The following table summarizes the Poisson's ratio, minimum optical phonon frequency, shear modulus and mean nearest-neighbour distance calculated for 8 crystals that contain indium, where every calculation used SevenNet-0+D3(BJ) in SevenNet.

| crystal | Poisson's ratio | min. optical phonon at Γ (cm⁻¹) | shear modulus (GPa) | mean nearest-neighbour distance (Å) |
|---|---|---|---|---|
| Sr2TaInO6 (P4/mmm) | 0.295 | -93.9 | 72 | 2.1551 |
| InSb3Te5Se (Pm) | 0.379 | 36.0 | 11 | 2.9618 |
| In2HgS4 (I-4) | 0.326 | 48.4 | 13 | 2.4968 |
| ZnIn2Se2S2 (Cmm2) | 0.309 | 53.4 | 17 | 2.4275 |
| ScAl6InN8 (R-3m) | 0.243 | 78.8 | 137 | 2.0591 |
| Sc3InO6 (Pc) | 0.309 | 102.5 | 75 | 2.0867 |
| Lu2InN3 (Immm) | 0.273 | 103.0 | 84 | 2.3415 |
| AlGaInN3 (Cc) | 0.296 | 119.4 | 83 | 1.9467 |

A lower shear modulus is mostly found in crystals whose Poisson's ratio is higher. Not all pairs follow the trend. For Sc3InO6, the Poisson's ratio is higher than for Sr2TaInO6 (0.309 against 0.295), while the shear modulus of Sc3InO6 (75 GPa) is higher than that of Sr2TaInO6 (72 GPa). Averaged over the 3 crystals that contain nitrogen, the shear modulus is 101 GPa, compared with 38 GPa for the others. The shear modulus ranges from 11 GPa for InSb3Te5Se to 137 GPa for ScAl6InN8. In the phonon frequencies listed in this table, negative values denote imaginary frequencies, which indicate that the structure is not stable in this form.